# Computed volume per atom and formation energy for a set of crystals of space group Cm

The following table holds results for 9 crystals of space group Cm, namely their volume per atom and formation energy. These were computed with optB86b-vdW in VASP. The mean atomic mass follows from the formula of each crystal, so it is known before any calculation is run.

| crystal | mean atomic mass (u) | volume per atom (Å³) | formation energy (eV/atom) |
|---|---|---|---|
| SiC | 20.0 | 11.16 | -0.008 |
| B4AsP3 | 26.4 | 12.24 | -0.314 |
| B4As3P | 37.4 | 13.32 | -0.102 |
| Si3Ge7C2 | 51.4 | 18.62 | 0.393 |
| TiSnSe3S | 72.6 | 23.83 | -0.762 |
| HfNbC | 94.5 | 15.00 | -0.602 |
| Ge7Pb3C2 | 96.2 | 23.36 | 0.556 |
| Bi2TeSe2 | 140.7 | 31.21 | -0.329 |
| TaAg2Pt2 | 157.4 | 16.20 | -0.254 |

In this table, a higher mean atomic mass mostly goes along with a larger volume per atom. One exception is TaAg2Pt2 compared with TiSnSe3S: its mean atomic mass is higher, 157.4 u against 72.6 u, but its volume per atom of 16.20 Å³ is smaller than the 23.83 Å³ of TiSnSe3S. At 31.21 Å³, the volume per atom of Bi2TeSe2 is the largest in this set, while SiC has the smallest volume per atom, 11.16 Å³. The crystals HfNbC and Ge7Pb3C2 have nearly the same mean atomic mass, 94.5 u and 96.2 u, but clearly different values of the volume per atom, 15.00 Å³ and 23.36 Å³.